## Calculated maximum atomic spin moments of crystals that contain selenium

For 13 crystals that contain selenium, the maximum atomic spin moments were calculated with PBEsol, using GPAW, and the results are collected in the table. Before these calculations, the crystal structures had been relaxed with rev-vdW-DF2. No calculation enters the mean atomic mass, which follows from the composition given by each formula.

```
crystal,mean atomic mass (u),max. spin moment of an atom (μB)
AgMoP2Se6 (C2),73.96,2.06
FeReSe2S2 (P3m1),77.35,1.34
ReSnSeS3 (P3m1),80.01,0.71
VWSe3S (P3m1),83.96,0.68
PdReSe2S2 (P3m1),85.78,0.67
VPt2Se3S3 (P3m1),86.02,1.24
ReSnSe2S2 (P3m1),87.83,0.72
V3WTe2Se6 (P3m1),88.81,0.74
V2W2Te7Se (P3m1),120.14,0.81
ReWTeSe3 (P3m1),122.43,0.27
Re2Te3Se (P3m1),139.03,0.54
Re2W2Te7Se (P3m1),142.69,0.50
Re4Te7Se (P3m1),143.08,0.06
```

As a rule, where the maximum atomic spin moment is larger, the mean atomic mass is lower. The maximum atomic spin moment of V2W2Te7Se is larger than that of VWSe3S, 0.81 μB compared with 0.68 μB, and still its mean atomic mass is higher: 120.14 u for V2W2Te7Se, 83.96 u for VWSe3S. No crystal here exceeds AgMoP2Se6 in maximum atomic spin moment, which reaches 2.06 μB, and none falls below Re4Te7Se, which comes to 0.06 μB. Splitting the table into the 6 crystals that contain tellurium and the rest gives mean maximum atomic spin moment values of 0.49 μB and 1.06 μB.

Whether each of these crystals can actually be made is not something these calculations answer. Some of them exist only on paper.